### A table of band gaps for crystals of space group Cm

The values in the table below are the band gaps of 14 crystals of space group Cm, calculated with PBE using ABINIT. I included the mean atomic mass, though it comes from the formula alone and not from the calculations.

| crystal | mean atomic mass (u) | band gap (eV) |
|---|---|---|
| GeSnTe2 | 112 | 0.3 |
| ZrHf5C3N3 | 88 | 0.0 |
| ReWP4 | 82 | 0.0 |
| Ga7Sb3P4 | 70 | 0.2 |
| AlIn2AsP2 | 66 | 0.7 |
| Ti3Mo3Si5 | 52 | 0.0 |
| ScTa2GaO8 | 50 | 3.6 |
| AlGa5P6 | 47 | 1.6 |
| AlGa4P5 | 46 | 1.7 |
| Ga2B3Sb2N3 | 46 | 0.0 |
| Ga6PN5 | 43 | 0.0 |
| Al5GaSbP5 | 40 | 0.8 |
| AlGa2BN4 | 29 | 2.7 |
| Al3B5P4N4 | 20 | 0.0 |

Sorting the table by mean atomic mass does not bring the band gap into any recognisable order. Averaged over the 8 crystals that contain gallium, the band gap is 1.3 eV, compared with 0.2 eV for the rest.

Keep in mind that PBE usually gives band gaps smaller than those measured.